Crystals of space group Im-3m and their shear modulus, volume per atom and density

Below are 6 crystals of space group Im-3m. We calculated their shear modulus, volume per atom and density with LDA, using GPAW. The column with mean atomic mass is not a result of the calculations. It follows directly from the formula.

| crystal | shear modulus (GPa) | mean atomic mass (u) | volume per atom (Å³) | density (g/cm³) |
|---|---|---|---|---|
| Al4CoOs3 | 122 | 92 | 12.73 | 12.028 |
| Nb7Au | 75 | 106 | 16.88 | 10.420 |
| Mg4AuRh3 | 61 | 75 | 14.68 | 8.523 |
| Al4Co3Os | 138 | 59 | 11.66 | 8.458 |
| Al3Ru4Si | 128 | 64 | 12.63 | 8.435 |
| Se3S | 13 | 67 | 19.94 | 5.600 |

Al4Co3Os has the highest shear modulus in the table, with 138 GPa. Se3S has the lowest shear modulus, with 13 GPa. Crystals with a higher shear modulus tend to have a smaller volume per atom.

Not all crystals follow it. Nb7Au has a higher shear modulus than Mg4AuRh3, 75 GPa versus 61 GPa. Its volume per atom, however, is larger: 16.88 Å³ versus 14.68 Å³. 3 crystals in the table contain aluminium. Their mean shear modulus is 129 GPa. For the others, the mean is 50 GPa.